## Young's modulus, density, elastic constant C44 and maximum zone-centre phonon frequency without LO shift calculated for crystals that contain tungsten

Listed here are 11 crystals that contain tungsten together with their Young's modulus, density, elastic constant C44 and maximum zone-centre phonon frequency without LO shift, which were obtained from MACE-MPA-0 calculations in MACE 0.3.16.

| crystal | Young's modulus (GPa) | density (g/cm³) | C44 (GPa) | max. phonon at Γ, no LO shift (cm⁻¹) |
|---|---|---|---|---|
| NbWSiC (P4/mmm) | 211.2 | 9.8 | 36.64 | 490 |
| Al5PtW2 (P4/mmm) | 104.2 | 9.6 | 69.81 | 322 |
| WMo7N8 (P3m1) | 500.7 | 10.1 | 198.87 | 660 |
| V3WC4 (Pm-3m) | 444.9 | 8.5 | 131.61 | 537 |
| Zr3HfW2N6 (P-3m1) | 269.6 | 10.8 | 89.18 | 429 |
| Cu5W (P6_322) | 139.9 | 11.0 | 40.34 | 221 |
| HfWSnC (R3m) | 166.8 | 12.8 | 56.53 | 410 |
| HfWSi (I4mm) | 164.0 | 13.1 | 63.00 | 247 |
| W3Mo5N8 (P-6m2) | 565.6 | 12.0 | 205.55 | 617 |
| Rh6WMo (P-6m2) | 387.8 | 13.0 | 123.44 | 227 |
| Ta2WN3 (P3) | 204.6 | 14.8 | 74.88 | 479 |

In most cases, a higher maximum zone-centre phonon frequency without LO shift goes together with a higher Young's modulus. This does not hold for HfWSnC compared with Rh6WMo. With a higher maximum zone-centre phonon frequency without LO shift, 410 cm⁻¹ versus 227 cm⁻¹, HfWSnC nonetheless has a lower Young's modulus, 166.8 GPa versus 387.8 GPa. Of all entries, Cu5W has the lowest maximum zone-centre phonon frequency without LO shift at 221 cm⁻¹, whereas WMo7N8 reaches 660 cm⁻¹, the highest maximum zone-centre phonon frequency without LO shift listed.